## Crystals that contain arsenic, computed band gap, density and volume per atom

Calculations with MS2 in VASP 6.6.1 were carried out for 12 crystals that contain arsenic. The table gives the resulting band gap, density and volume per atom. The mean atomic mass listed in the table is not a calculated result. It follows directly from the chemical formula.

| crystal | structure | band gap (eV) | mean atomic mass (u) | density (g/cm³) | volume per atom (Å³) |
|---|---|---|---|---|---|
| Sn4As3 | R-3m | 0.0 | 99.9 | 6.8 | 24.362 |
| CaCdAsI | Pmm2 | 1.4 | 88.6 | 3.8 | 38.325 |
| In7BAs8 | Pmm2 | 0.0 | 88.4 | 5.6 | 26.217 |
| In2AsP | R3m | 0.4 | 83.9 | 5.2 | 26.985 |
| GaInAs2 | P-4m2 | 0.2 | 83.6 | 5.5 | 25.385 |
| AlInAs2 | P-4m2 | 1.2 | 72.9 | 4.8 | 25.341 |
| AlInAs2 | R3m | 1.0 | 72.9 | 4.8 | 25.467 |
| NiAs | NiAs type | 0.0 | 66.8 | 8.1 | 13.732 |
| AlAs | rock salt | 0.0 | 51.0 | 4.7 | 17.954 |
| AlBAs2 | R3m | 0.9 | 46.9 | 4.3 | 18.169 |
| AlGaAsN | R3m | 0.0 | 46.4 | 4.7 | 16.553 |
| Al4AsP3 | Amm2 | 1.7 | 34.5 | 2.7 | 21.011 |

The volume per atom ranges from 13.732 Å³ for NiAs to 38.325 Å³ for CaCdAsI. In most cases, a crystal with a larger volume per atom also has a higher mean atomic mass. Comparing Al4AsP3 with NiAs gives a counterexample. The volume per atom is larger for Al4AsP3 (21.011 Å³ against 13.732 Å³), while the mean atomic mass is lower (34.5 u against 66.8 u).